We calculated volume per atom and Fermi velocity for 6 crystals that contain gallium with r2SCAN, using the unnamed code. The table gives the results.

\begin{tabular}{lrrr}
\hline
crystal & structure & volume per atom (Å³) & mean Fermi velocity (×10⁵ m/s) \\
\hline
GaP & rock salt & 16.8 & 8.082 \\
GaP & NiAs type & 16.9 & 7.151 \\
GaP & WC type & 17.4 & 11.223 \\
GaAs & rock salt & 18.9 & 9.228 \\
GaSb & rock salt & 23.6 & 11.599 \\
GaBi & rock salt & 26.1 & 12.450 \\
\hline
\end{tabular}

Of the crystals listed, GaBi has the largest volume per atom (26.1 Å³) and GaP (rock salt) the smallest volume per atom (16.8 Å³). Crystals with a higher Fermi velocity mostly have a larger volume per atom. Against this tendency, GaP (rock salt) has a higher Fermi velocity than GaP (NiAs type) (8.082 ×10⁵ m/s against 7.151 ×10⁵ m/s) and still a smaller volume per atom (16.8 Å³ against 16.9 Å³). The volume per atom increases at every step down the group: GaP (rock salt) 16.8 Å³, GaAs 18.9 Å³, GaSb 23.6 Å³, GaBi 26.1 Å³. The mean volume per atom is 17.0 Å³ for the 3 crystals that contain phosphorus and 22.9 Å³ for the remainder.